The table below lists the density, formation energy and lattice parameter a of 6 crystals of space group P422, all calculated with PBE in SIESTA.

```
crystal     density (g/cm³)  formation energy (eV/atom)  a (Å)
HfWTe8                 7.39                       −0.19  6.659
HfWSe8                 6.89                       −0.46  6.050
Al8Co2NiPt             5.50                       −0.48  5.862
TaNbSe8                6.31                       −0.51  6.067
HfWS8                  5.30                       −0.59  5.561
ZrVS8                  3.48                       −0.79  5.499
```

The largest lattice parameter a in the table belongs to HfWTe8, at 6.659 Å, while ZrVS8 has the smallest, at 5.499 Å. The density tends to follow the lattice parameter a, being higher for most crystals whose lattice parameter a is larger. TaNbSe8 and HfWSe8 go against this tendency: with a lattice parameter a of 6.067 Å, TaNbSe8 exceeds HfWSe8 (6.050 Å) in this respect, yet its density, 6.31 g/cm³, is lower than that of HfWSe8, 6.89 g/cm³.